# Results for volume per atom, formation energy and band gap of crystals of 5 elements

Below, 14 crystals of 5 elements are listed together with their volume per atom, formation energy and band gap, which were obtained from PBE calculations in VASP.

| crystal | volume per atom (Å³) | formation energy (eV/atom) | band gap (eV) |
|---|---|---|---|
| Al2GaInSiO8 (Cm) | 10.75 | -2.326 | 2.206 |
| LiFe3Co3SiGe3 (R3m) | 12.35 | -0.245 | 0.000 |
| ZrSi3GeSnN8 (Pm) | 12.77 | -0.549 | 1.892 |
| SrLaNbZnO6 (F-43m) | 13.09 | -2.687 | 2.555 |
| CoNi2PdSi2Ge2 (Pm) | 13.58 | -0.401 | 0.000 |
| Ba2SrCdFe2O6 (C2/m) | 15.78 | -1.841 | 0.000 |
| Sc2In2CdHgC4 (P-4m2) | 17.54 | 0.805 | 0.211 |
| Al3GaIn2P5N (P31m) | 20.32 | -0.414 | 0.647 |
| Mg3SnPb2Se3S3 (Cm) | 23.66 | -0.864 | 0.686 |
| Mg5ZnHg2Se4S4 (P1) | 25.38 | -0.950 | 1.372 |
| Zn3Cd3Te2Se2S2 (Pm) | 27.20 | -0.578 | 0.499 |
| AlGaIn2Sb2As2 (Pm) | 29.81 | -0.185 | 0.000 |
| GeSnBiSb3Te8 (Pm) | 32.12 | -0.028 | 0.000 |
| Cs2Y2Cd2Te5Se (Amm2) | 37.75 | -1.149 | 1.507 |

A mean band gap of 1.587 eV is found for the 3 crystals that contain oxygen, compared with 0.619 eV for the rest. A tendency is seen for the formation energy to fall as the band gap rises: a larger band gap mostly goes with a lower formation energy. One exception is given by ZrSi3GeSnN8, whose band gap (1.892 eV) is larger than that of Ba2SrCdFe2O6 (0.000 eV) while its formation energy (-0.549 eV/atom) is higher than that of Ba2SrCdFe2O6 (-1.841 eV/atom). A deviation of the same kind is observed for Sc2In2CdHgC4 relative to LiFe3Co3SiGe3. The band gap of Sc2In2CdHgC4 is larger, at 0.211 eV against 0.000 eV, but a higher formation energy is obtained for it (0.805 eV/atom against -0.245 eV/atom).